For 6 films that contain iridium, the work function and density of states near the Fermi level were calculated with revPBE using SIESTA. The results are given in the table. All crystal structures were relaxed beforehand with PBE.

```
crystal,crystal structure,film,work function (eV),DOS within 0.2 eV of the Fermi level (states/eV per atom)
LaIrGe3(100),I4mm,4.5 Å,4.0,0.668
Al3CuIr(11-20),P3m1,4.2 Å,4.3,0.614
NiIrGe2(100),Pmn2_1,5.4 Å,4.3,0.501
TaIrSi2(100),Pmn2_1,10.3 Å,4.3,0.431
CoNiIrSi6(100),I4mm,5.8 Å,4.6,0.393
IrMoO5(010),Amm2,3.9 Å,5.5,0.249
```

Of the crystals in the table, LaIrGe3(100) has the highest density of states near the Fermi level (0.668 states/eV per atom) and IrMoO5(010) the lowest density of states near the Fermi level (0.249 states/eV per atom). In general, the density of states near the Fermi level is lower where the work function is larger.